### Table of maximum shift of a host atom, density of states near the Fermi level and outward shift of the neighbours: hafnium vacancies

Each row gives the calculated maximum shift of a host atom, density of states near the Fermi level and outward shift of the neighbours of one of 10 hafnium vacancies (PBEsol, VASP 6.6.1).

```
crystal     crystal structure                                              defect  max. shift of a host atom (Å)  DOS within 0.4 eV of the Fermi level (states/eV per atom)  mean outward shift of neighbours (Å)
ZrHf4N5                   R3m          Hf vacancy (site 3 of 4), cell of 29 atoms                          0.268                                                      0.303                                 0.250
Hf2Ti4C3N3                 Cm  Hf vacancy (next to 2 C and 4 N), cell of 35 atoms                          0.129                                                      0.240                                 0.062
Hf2CN                  P4/mmm  Hf vacancy (next to 2 C and 4 N), cell of 31 atoms                          0.105                                                      0.184                                 0.100
ZrHfTi2N4                Pmm2                        Hf vacancy, cell of 31 atoms                          0.090                                                      0.312                                 0.080
HfCoNiSi2               I-4m2                        Hf vacancy, cell of 24 atoms                          0.076                                                      0.641                                -0.002
Hf2S                 P6_3/mmc                        Hf vacancy, cell of 23 atoms                          0.070                                                      0.521                                -0.004
Hf4Al2CN                P-3m1          Hf vacancy (next to 3 N), cell of 31 atoms                          0.103                                                      0.346                                 0.103
HfTi3N4                P4/mmm                        Hf vacancy, cell of 31 atoms                          0.107                                                      0.363                                 0.028
ZrHfC2                   R-3m                        Hf vacancy, cell of 27 atoms                          0.119                                                      0.297                                 0.117
Hf3Ge2                 P4/mbm          Hf vacancy (4-fold site), cell of 29 atoms                          0.179                                                      0.593                                -0.033
```

At the extremes of outward shift of the neighbours stand the Hf vacancy in ZrHf4N5 with 0.250 Å and the Hf vacancy in Hf3Ge2 with -0.033 Å. Broadly, density of states near the Fermi level and outward shift of the neighbours run opposite, so a higher density of states near the Fermi level usually means a smaller outward shift of the neighbours. Compare the Hf vacancy in ZrHf4N5 and the Hf vacancy in Hf2CN: the density of states near the Fermi level is 0.303 states/eV per atom against 0.184 states/eV per atom, so higher for the Hf vacancy in ZrHf4N5, but the outward shift of the neighbours of the Hf vacancy in ZrHf4N5, 0.250 Å, is larger than the 0.100 Å of the Hf vacancy in Hf2CN. Averaged over the 3 crystals that contain zirconium, the outward shift of the neighbours is 0.149 Å, against 0.036 Å for the remainder.